Listed below are 6 point defects in crystals that contain carbon with their maximum shift of a host atom, defect formation energy and outward shift of the neighbours, all calculated with MACE-MPA-0 using MACE 0.3.16.

| crystal | crystal structure | defect | max. shift of a host atom (Å) | defect formation energy (eV) | mean outward shift of neighbours (Å) |
|---|---|---|---|---|---|
| SiC | wurtzite | Si-on-C antisite, −0.75% biaxial strain in the (0001) plane, cell of 36 atoms | 0.3 | 5.39 | 0.26 |
| In2CO | R3m | In vacancy (next to 1 C and 3 O), cell of 27 atoms | 0.5 | 1.83 | 0.42 |
| Ti4AlGeC2 | P-6m2 | Al-on-Ti antisite (site 1 of 2), cell of 32 atoms | 0.0 | 1.70 | 0.00 |
| Zr3TiC4 | Pm-3m | Ti-on-Zr antisite, cell of 32 atoms | 0.1 | 0.30 | −0.05 |
| TiTa2NbC4 | R3m | Nb-on-Ta antisite (site 1 of 2), cell of 32 atoms | 0.0 | 0.25 | 0.02 |
| SnGeSiC | P3m1 | Sn vacancy (site 2 of 3), cell of 35 atoms | 2.7 | −0.98 | −0.15 |

The largest outward shift of the neighbours in the table belongs to the In vacancy in In2CO, at 0.42 Å, and the smallest to the Sn vacancy in SnGeSiC, at −0.15 Å. Crystals with a larger outward shift of the neighbours tend to have a higher defect formation energy. The In vacancy in In2CO has a larger outward shift of the neighbours than the Si-on-C antisite in SiC, 0.42 Å against 0.26 Å. Its defect formation energy is nevertheless lower, 1.83 eV against 5.39 eV. The 3 crystals that contain titanium have a mean outward shift of the neighbours of −0.01 Å. The others have a mean outward shift of the neighbours of 0.18 Å. All defects are neutral. Their energies refer to atoms exchanged with the pure elements.